# Table of density, shear modulus, elastic constant C11 and bulk modulus for crystals that contain zirconium

For 6 crystals that contain zirconium, the density, shear modulus, elastic constant C11 and bulk modulus were calculated with r2SCAN, using the unnamed code, and are collected in the table.

<table>
<tr><th>crystal</th><th>structure</th><th>density (g/cm³)</th><th>shear modulus (GPa)</th><th>C11 (GPa)</th><th>bulk modulus (GPa)</th></tr>
<tr><td>ZrMnIrGe</td><td>F-43m</td><td>11.49</td><td>86.35</td><td>338.43</td><td>211.32</td></tr>
<tr><td>ZrHf2C2N</td><td>P3m1</td><td>10.86</td><td>194.73</td><td>511.39</td><td>250.58</td></tr>
<tr><td>Ba2ZrHfO6</td><td>P4/mmm</td><td>7.22</td><td>104.80</td><td>329.67</td><td>167.19</td></tr>
<tr><td>ZrTiC2</td><td>P4/mmm</td><td>5.78</td><td>176.18</td><td>467.90</td><td>237.71</td></tr>
<tr><td>MgZr2As3Cl</td><td>P4/mmm</td><td>4.99</td><td>48.75</td><td>150.27</td><td>86.02</td></tr>
<tr><td>ZrHfBe10</td><td>P6/mmm</td><td>4.85</td><td>124.98</td><td>266.71</td><td>131.64</td></tr>
</table>

The density ranges from 4.85 g/cm³ for ZrHfBe10 to 11.49 g/cm³ for ZrMnIrGe. In general, the density is higher where the elastic constant C11 is higher. One exception is given by ZrHf2C2N and ZrMnIrGe, with values of elastic constant C11 of 511.39 GPa and 338.43 GPa and values of density of 10.86 g/cm³ and 11.49 g/cm³. Here the crystal with the higher elastic constant C11, ZrHf2C2N, has the lower density.